Calculated minimum direct gap and lattice parameter a for crystals with the zinc-blende structure

GPAW was used with SCAN to calculate minimum direct gap and lattice parameter a. The calculations cover 21 crystals with the zinc-blende structure. The table below gives the results.

| crystal | minimum direct gap (eV) | a (Å) |
|---|---|---|
| AgI | 1.67 | 6.56 |
| MgTe | 3.06 | 6.45 |
| RbF | 5.57 | 6.21 |
| AlSb | 1.83 | 6.15 |
| CdSe | 0.95 | 6.11 |
| ZnTe | 1.65 | 6.07 |
| CuI | 1.52 | 6.03 |
| SiSn | 0.95 | 6.00 |
| InP | 0.99 | 5.88 |
| GaAs | 0.77 | 5.67 |
| ZnSe | 1.83 | 5.64 |
| SiGe | 2.11 | 5.54 |
| AlP | 3.92 | 5.47 |
| BeSe | 5.00 | 5.16 |
| SnC | 0.93 | 5.04 |
| HfC | 0.56 | 5.01 |
| BAs | 3.58 | 4.78 |
| TiC | 0.68 | 4.71 |
| MgO | 4.32 | 4.56 |
| ZnO | 1.08 | 4.54 |
| GaN | 2.06 | 4.54 |

Of all crystals in the table, RbF has the largest minimum direct gap, with 5.57 eV. HfC has the smallest, with 0.56 eV. No clear tendency links the lattice parameter a to the minimum direct gap in these data. For RbF the lattice parameter a is 6.21 Å, and for AlSb it is 6.15 Å. These are close. The minimum direct gap is 5.57 eV and 1.83 eV, which is a clear difference.